# Crystals of space group I-42d: elastic constant C33, elastic constant C13 and mean nearest-neighbour distance

For 10 crystals of space group I-42d, elastic constant C33, elastic constant C13 and mean nearest-neighbour distance were calculated with SevenNet-l3i5+D3(BJ), using SevenNet 0.13.0. The table gives the results.

```
crystal  C33 (GPa)  C13 (GPa)  mean nearest-neighbour distance (Å)
MgCdTe2       46.6         35                               2.7845
AgInTe2       47.2         35                               2.7754
InAlSb2       62.4         42                               2.7063
GaAgTe2       51.1         39                               2.6692
MgCdSe2       61.3         43                               2.5858
AlInAs2       85.8         48                               2.5103
MgCdS2        70.3         52                               2.4586
ZnPbP2        84.3         46                               2.4470
AlInP2        99.4         53                               2.4137
AgGaS2        71.9         60                               2.3508
```

As a rule, where the mean nearest-neighbour distance is larger, the elastic constant C13 is lower. The tendency does not always hold. For InAlSb2, the mean nearest-neighbour distance is larger than for GaAgTe2 (2.7063 Å against 2.6692 Å), and still its elastic constant C13 is higher (42 GPa against 39 GPa).

Of all entries, MgCdTe2 shows the largest mean nearest-neighbour distance (2.7845 Å) and AgGaS2 the smallest (2.3508 Å). MgCdS2 2.4586 Å, MgCdSe2 2.5858 Å, MgCdTe2 2.7845 Å. Down the group, the mean nearest-neighbour distance rises at each step.